**Net spin moments per atom of crystals that contain sodium**

The net spin moments per atom of 15 crystals that contain sodium in this table come from PBEsol calculations in GPAW. The crystal structures were relaxed beforehand with PBE. The mean atomic mass follows directly from the composition and was not calculated.

```
crystal        structure  mean atomic mass (u)  net moment per atom (μB)
NaFeO2              C2/m                 27.71                      0.00
NaMn2InTe4         I-42m                 94.76                      0.00
NaCrSe2             C2/m                 58.23                      0.00
NaFeP2S7              C2                 33.20                      0.09
Na2CuC2O6         P2_1/c                 20.87                      0.09
Na2NiH4Se2O10        P-1                 22.45                      0.11
NaCrN2             I-42d                 25.75                      0.17
NaVP2S7               C2                 32.75                      0.18
NaZr2CoF11          C2/m                 31.56                      0.20
NaZr2CoCl11         C2/m                 43.62                      0.20
NaNb2FeO6         P4/mmm                 36.06                      0.33
Na2CoSnO4           C2/m                 35.95                      0.38
Na2CoPbO4           C2/m                 47.01                      0.38
KNaCo4Se4           C2/m                 61.37                      0.40
NaScMn2O6          I-42m                 27.38                      0.60
```

5 crystals here contain cobalt. Their net spin moment per atom averages 0.31 μB, against 0.16 μB for the others. In this table the net spin moment per atom and the mean atomic mass show no clear relation.